# Crystals that contain scandium: density and mean nearest-neighbour distance

The density and mean nearest-neighbour distance of 13 crystals that contain scandium were calculated with UPET 0.3.1 at the PET-OMat-S level and are collected in the table. Unlike the other columns, the mean atomic mass comes straight from the formula rather than from the calculations.

\begin{tabular}{lrrr}
\hline
crystal & mean atomic mass (u) & density (g/cm³) & mean nearest-neighbour distance (Å) \\
\hline
ScSn2 (I4\_1/amd) & 94.13 & 6.6 & 3.02 \\
Ba2ScBiO6 (P4/mmm) & 62.46 & 6.7 & 2.27 \\
ScGaInN3 (C2/c) & 45.25 & 6.5 & 2.19 \\
ScGa2InN4 (P3m1) & 44.41 & 5.4 & 2.03 \\
ScAlGa2In2N6 (Cm) & 43.76 & 5.4 & 2.00 \\
Sc2GaInN4 (Pmm2) & 41.31 & 6.0 & 2.22 \\
YSc2N3 (Immm) & 36.81 & 4.8 & 2.28 \\
ScAl2GaP4 (Pm) & 36.57 & 2.7 & 2.40 \\
Y2Sc2Al3N7 (R-3m) & 31.91 & 4.8 & 2.20 \\
ScTiN2 (P3m1) & 30.21 & 4.8 & 2.17 \\
ScVH2 (Pmmm) & 24.48 & 3.9 & 1.84 \\
Sc2BN3 (C2/m) & 23.79 & 3.7 & 1.77 \\
LiScF4 (R-3m) & 21.31 & 3.1 & 2.12 \\
\hline
\end{tabular}

The density ranges from 2.7 g/cm³ for ScAl2GaP4 to 6.7 g/cm³ for Ba2ScBiO6. Crystals with a higher mean atomic mass tend to have a higher density as well. Not every pair fits. ScAl2GaP4 has a mean atomic mass of 36.57 u and ScVH2 one of 24.48 u, yet the density of ScAl2GaP4 (2.7 g/cm³) is lower than that of ScVH2 (3.9 g/cm³). With a volume per atom of 22.23 Å³ against 10.37 Å³ for ScVH2, ScAl2GaP4 ends up less dense even though its atoms are heavier. YSc2N3 and ScAl2GaP4 have nearly the same mean atomic mass (36.81 u and 36.57 u) but clearly different densities (4.8 g/cm³ and 2.7 g/cm³).